Calculated transverse speed of sound, lattice parameter b and Poisson's ratio of crystals of space group P2_1 that contain germanium

For 14 crystals of space group P2_1 that contain germanium, the transverse speed of sound, lattice parameter b and Poisson's ratio were calculated with PET-OMat-S using UPET, and the results are given below.

| crystal | transverse speed of sound (km/s) | b (Å) | Poisson's ratio |
|---|---|---|---|
| Mg2SiGeN4 | 5.068 | 5.115 | 0.25 |
| FeCoSiGe | 3.509 | 4.542 | 0.27 |
| CrCoGe2 | 3.021 | 4.675 | 0.28 |
| Ru2SiGe | 2.951 | 4.812 | 0.31 |
| RuMoGe2 | 2.865 | 4.881 | 0.31 |
| Pd4Si3Ge | 2.443 | 6.232 | 0.35 |
| PdMoGe2 | 2.389 | 4.951 | 0.34 |
| FePtSiGe | 2.166 | 4.706 | 0.33 |
| Ni2SiGe | 2.110 | 4.558 | 0.39 |
| IrRuSiGe | 1.966 | 4.904 | 0.36 |
| Pt2SiGe | 1.879 | 4.697 | 0.33 |
| Pd4Ge2SnPb | 1.818 | 6.375 | 0.36 |
| CoIrGe2 | 1.778 | 4.786 | 0.35 |
| PdIrGe2 | 1.761 | 4.982 | 0.39 |

Where the transverse speed of sound is higher, the Poisson's ratio is mostly lower. Compare Ni2SiGe and CoIrGe2: the transverse speed of sound is 2.110 km/s for Ni2SiGe and 1.778 km/s for CoIrGe2, while the Poisson's ratio is 0.39 and 0.35. So the crystal with the higher transverse speed of sound here has the higher Poisson's ratio.